Calculated mean nearest-neighbour distance and density of states near the Fermi level for crystals that contain germanium

Below are mean nearest-neighbour distance and density of states near the Fermi level of 14 crystals that contain germanium. All values were calculated with vdW-DF-C09 using SIESTA.

```
crystal      structure  mean nearest-neighbour distance (Å)  DOS within 0.2 eV of the Fermi level (states/eV per atom)
Ge3N2              R3m                                 2.14                                                       0.24
NiGe              Pnma                                 2.34                                                       0.31
Ge2Sn2Pb3C3       P3m1                                 2.41                                                       0.24
Zr2Ge2SnC         P3m1                                 2.44                                                       0.57
MnHg2Ge2          Fmmm                                 2.48                                                       0.40
Zn3Ni3Ge2         Pmm2                                 2.51                                                       0.40
GeSe2           rutile                                 2.59                                                       0.56
HfTiGe2           Cmmm                                 2.65                                                       0.46
Ge5Pb3             R3m                                 2.65                                                       0.37
ScAgGe           P-62m                                 2.70                                                       0.18
GeBiSbSe4          R3m                                 2.81                                                       0.36
CaAgGe           P-62m                                 2.83                                                       0.51
In2Ge2Te4S         R3m                                 2.84                                                       0.28
GaGe2SbTe5        P3m1                                 2.94                                                       0.26
```

In this set, density of states near the Fermi level shows no clear dependence on mean nearest-neighbour distance. Zr2Ge2SnC has the highest density of states near the Fermi level in the table, 0.57 states/eV per atom, and ScAgGe the lowest, 0.18 states/eV per atom. CaAgGe: mean nearest-neighbour distance 2.83 Å, density of states near the Fermi level 0.51 states/eV per atom. In2Ge2Te4S: mean nearest-neighbour distance 2.84 Å, density of states near the Fermi level 0.28 states/eV per atom. Close in mean nearest-neighbour distance, far apart in density of states near the Fermi level.